Computed band gaps for crystals of space group P3m1 that contain sulfur

The following 14 crystals of space group P3m1 that contain sulfur are shown with band gaps. The calculations used LDA and were run in FLEUR MaX-R8.1. All calculations start from structures relaxed with PBEsol. The mean atomic mass is not a calculated result. It follows from the formula.

```
crystal     mean atomic mass (u)  band gap (eV)
Mg2Zn2SeS3                    44           1.69
Mg2TeS                        52           1.35
MgZn3Se2S2                    55           1.36
MgCdSeS                       62           1.49
MgCd2SeS2                     65           1.25
Zn2TeS                        73           0.15
ZnHgS2                        83           0.27
Zn2HgTeS2                     87           0.00
Cd4TeSeS2                     90           0.00
Cd6TeSe3S2                    92           0.00
Cd4Pb2SeS5                    92           0.83
Cd2TeS                        96           0.00
CdHgTeS                      118           0.00
Hg2TeS                       140           0.00
```

The 5 crystals that contain magnesium have a mean band gap of 1.43 eV. The rest average 0.14 eV. In general, the larger the band gap, the lower the mean atomic mass. This does not hold for Cd4Pb2SeS5 and Zn2HgTeS2. Cd4Pb2SeS5 has the larger band gap of the two, 0.83 eV against 0.00 eV. Its mean atomic mass of 92 u is higher than the 87 u of Zn2HgTeS2.

Calculations of this kind do not show whether all of these crystals can be made. Some exist only on paper.